Minimum direct gap and effective hole mass for a set of crystals of space group R-3m

This table holds 18 crystals of space group R-3m. Each row gives the minimum direct gap and effective hole mass, calculated with GLLB-SC in GPAW 26.7.0. We take the structures as relaxed with PBEsol.

| crystal | minimum direct gap (eV) | hole mass (mₑ) |
|---|---|---|
| Zr3Si3N8 | 3.14 | 0.72 |
| RbBiS2 | 3.07 | 0.92 |
| AgBiS2 | 1.95 | 0.29 |
| Li9P2N | 2.94 | 1.07 |
| ZnGeN2 | 2.06 | 0.76 |
| Ca2PCl | 3.39 | 0.85 |
| SrMgSe2 | 4.53 | 0.45 |
| NaCoO2 | 2.59 | 3.77 |
| CaMgO2 | 8.01 | 1.31 |
| SrMgF4 | 11.81 | 2.07 |
| Mg2PI | 3.15 | 0.44 |
| ScAlN2 | 3.99 | 0.56 |
| RbYS2 | 5.05 | 0.67 |
| Sr2AsBr | 3.21 | 0.79 |
| Zr3Ge3N8 | 3.09 | 0.79 |
| KYS2 | 5.08 | 0.67 |
| MgPbSe2 | 1.81 | 0.31 |
| YTlS2 | 3.78 | 0.35 |

- The minimum direct gap ranges from 1.81 eV for MgPbSe2 to 11.81 eV for SrMgF4.
- We find no clear link between the minimum direct gap and the effective hole mass in these crystals.
- The mean minimum direct gap is 6.52 eV for the 3 crystals that contain strontium and 3.54 eV for all others.